**Crystals of space group P-6m2: bulk modulus, Debye temperature, shear modulus and longitudinal speed of sound**

This screening covers 11 crystals of space group P-6m2. For each crystal, the bulk modulus, Debye temperature, shear modulus and longitudinal speed of sound were computed at the PET-OMAD-S level using UPET.

| crystal | bulk modulus (GPa) | elastic Debye temperature (K) | shear modulus (GPa) | longitudinal speed of sound (km/s) |
|---|---|---|---|---|
| InCuAu2 | 119 | 162.72 | 21.4 | 3.2 |
| Na8Mg3InPb4 | 20 | 187.86 | 13.2 | 3.0 |
| Na3Li3Sb2 | 22 | 236.08 | 12.1 | 3.6 |
| BaAlGa | 35 | 239.22 | 22.2 | 3.8 |
| CaCu4Pt | 114 | 316.57 | 49.5 | 4.5 |
| Mo2SbAs | 167 | 388.73 | 85.6 | 5.5 |
| Hf3MoN4 | 269 | 472.89 | 130.3 | 5.8 |
| Mo2BAs | 222 | 558.47 | 139.2 | 6.9 |
| Ta3MoN4 | 326 | 562.96 | 191.2 | 6.5 |
| NbAlC2 | 219 | 637.19 | 99.5 | 7.9 |
| V4AsPC2 | 210 | 683.57 | 132.9 | 7.9 |

The longitudinal speed of sound generally increases with the Debye temperature. This holds for most, though not necessarily all, of the crystals. Na8Mg3InPb4 and InCuAu2 run against this trend. Na8Mg3InPb4 has the higher Debye temperature (187.86 K against 162.72 K). Yet its longitudinal speed of sound is lower, at 3.0 km/s against 3.2 km/s. The mean longitudinal speed of sound is 6.8 km/s for the 3 crystals that contain arsenic. It is 4.8 km/s for all other crystals listed.